## Films with (001) faces: mean nearest-neighbour distance and surface energy

This memo covers 10 films with (001) faces. Their mean nearest-neighbour distance and surface energy were calculated with UPET using PET-MAD-S 1.6, and the results are tabulated below.

| crystal | crystal structure | film | mean nearest-neighbour distance (Å) | surface energy (J/m²) |
|---|---|---|---|---|
| Au(001) | fcc | 16.3 Å | 2.912 | 1.08 |
| AlCu3(001) | Pmmn | 13.7 Å | 2.535 | 1.67 |
| Fe(001) | fcc | 11.9 Å | 2.353 | 3.63 |
| TiTa2C3(001) | Immm | 4.7 Å | 2.161 | 4.17 |
| Mo(001) | bcc | 6.3 Å | 2.598 | 3.36 |
| Al5Cu(001) | P2/m | 13.3 Å | 2.687 | 0.98 |
| TiAl2(001) | I4_1/amd | 6.0 Å | 2.735 | 1.71 |
| Ir(001) | fcc | 5.8 Å | 2.652 | 3.00 |
| HfSi(001) | Pnma | 7.8 Å | 2.526 | 2.41 |
| VPt2(001) | Immm | 16.8 Å | 2.680 | 2.15 |

At the top of the range for surface energy is TiTa2C3(001), with 4.17 J/m². At the bottom is Al5Cu(001), with 0.98 J/m². Broadly, mean nearest-neighbour distance and surface energy move in opposite directions: where the mean nearest-neighbour distance is larger, the surface energy is usually lower. This does not hold for every pair. Mo(001) has the larger mean nearest-neighbour distance (2.598 Å against 2.526 Å for HfSi(001)), yet its surface energy is higher: 3.36 J/m² against 2.41 J/m².